## Table of isotopically pure lattice thermal conductivity at 300 K, elastic constant C13 and volume per atom for crystals that contain aluminium

I calculated the isotopically pure lattice thermal conductivity at 300 K, elastic constant C13 and volume per atom of 7 crystals that contain aluminium with PET-OMat-S in UPET 0.3.1, and the table below lists the results.

| crystal | structure | lattice thermal conductivity at 300 K, single isotopes (W/(m K)) | C13 (GPa) | volume per atom (Å³) |
|---|---|---|---|---|
| ScAlGa2N4 | P-42m | 56.7 | 125.1 | 12.20 |
| MgAlInO4 | R3m | 18.1 | 104.1 | 11.53 |
| YAlN2 | P3m1 | 14.7 | 103.8 | 14.38 |
| AlIn2AsP2 | I-4m2 | 17.6 | 47.2 | 25.31 |
| Al3Sb2P | I-4m2 | 23.1 | 41.1 | 26.78 |
| Al4As3P | R3m | 47.8 | 35.5 | 22.85 |
| Al2InSb3 | P3m1 | 12.1 | 24.9 | 32.23 |

- On the whole the volume per atom falls as the elastic constant C13 rises, with some exceptions.
- One exception is ScAlGa2N4: its elastic constant C13 is higher than that of MgAlInO4 (125.1 GPa against 104.1 GPa), yet its volume per atom is larger (12.20 Å³ against 11.53 Å³).
- Taking only the 3 crystals that contain phosphorus, I get a mean elastic constant C13 of 41.3 GPa. The others give 89.5 GPa.
- The elastic constant C13 runs from 24.9 GPa for Al2InSb3 up to 125.1 GPa for ScAlGa2N4.

Some of these crystals exist only on paper, and nothing in these calculations tells me whether they can be made.